Table of computed net spin moment per atom, density and mean nearest-neighbour distance for crystals that contain barium

Listed below are 17 crystals that contain barium together with their net spin moment per atom, density and mean nearest-neighbour distance. These quantities were computed with PBEsol, and the calculations were run in VASP. Unlike the other quantities, the mean atomic mass is determined by the formula alone and was not calculated.

```
crystal     structure  net moment per atom (μB)  density (g/cm³)  mean atomic mass (u)  mean nearest-neighbour distance (Å)
Ba2CoB6O12        R-3                      0.14            4.140                 28.12                               1.5209
BaV2Ni2O8         R-3                      0.00            5.055                 37.28                               1.8517
Ba3Mn2O8         R-3m                      0.31            5.495                 49.99                               1.9058
BaCo3O4          Cmmm                      0.52            5.480                 47.27                               1.9636
BaYMnCuO5        P4mm                      0.41            6.325                 47.19                               2.0544
BaCr2SnO6      P4/mmm                      0.40            6.681                 45.60                               2.0617
BaLa2FeO6         R-3                      0.20            6.346                 56.70                               2.0737
Ba2CoMoO6      P4/mmm                      0.29            6.750                 52.55                               2.0972
BaVSO2           Pmm2                      0.16            4.943                 50.47                               2.1231
Ba2NiWO6        Fm-3m                      0.20            7.926                 61.32                               2.1271
Ba2CoHgO4      P4/mmm                      0.23            7.108                 74.77                               2.1486
Ba2VBiO6       P4/mmm                      0.04            7.174                 63.06                               2.1534
Ba2ZrRuO6       Fm-3m                      0.20            6.881                 56.29                               2.1811
BaEuSn2O6      P4/mmm                      0.68            7.441                 62.27                               2.2210
BaMn2P2         P-3m1                      0.72            5.554                 61.83                               2.4212
Ba2CuMoSe6       I4/m                      0.13            5.981                 90.80                               2.6376
BaCrSb2        I4/mmm                      0.00            6.248                108.21                               2.9859
```

In the present set, the density offers no clear indication of the net spin moment per atom.